Here we list lattice parameter a, formation energy and Fermi velocity for 6 crystals of the CsCl type. The calculations used PBEsol and were run in VASP.

```
crystal,a (Å),formation energy (eV/atom),mean Fermi velocity (×10⁵ m/s)
YAu,3.5474,-0.8655,6.1
VFe,2.8398,-0.1671,2.8
HfW,3.2943,0.1797,5.2
AlFe,2.8460,-0.3648,3.2
VRe,3.0059,-0.3597,5.2
YIr,3.3837,-0.7773,4.6
```

The largest lattice parameter a belongs to YAu (3.5474 Å). The smallest lattice parameter a belongs to VFe (2.8398 Å). Crystals with a larger lattice parameter a mostly have a higher Fermi velocity as well. There are exceptions. Compare YIr and VRe. YIr has the larger lattice parameter a, 3.3837 Å against 3.0059 Å. But its Fermi velocity is lower, 4.6 ×10⁵ m/s against 5.2 ×10⁵ m/s.